### Calculated density of states near the Fermi level and lattice parameter c of crystals of the NiAs type

Calculated values of density of states near the Fermi level and lattice parameter c are given below for 8 crystals of the NiAs type. All were obtained with LDA in Quantum ESPRESSO.

```
crystal,DOS within 0.2 eV of the Fermi level (states/eV per atom),c (Å)
AlAs,0.2,5.924
CdAu,0.3,5.358
ZrSe,0.4,7.315
ZrS,0.4,6.963
AlSb,0.4,6.445
PdS,0.5,5.593
NbS,0.6,6.558
FeAs,1.0,4.864
```

For the crystals listed, the lattice parameter c shows no clear dependence on the density of states near the Fermi level. Of the crystals listed, FeAs has the highest density of states near the Fermi level, at 1.0 states/eV per atom, and AlAs the lowest, at 0.2 states/eV per atom.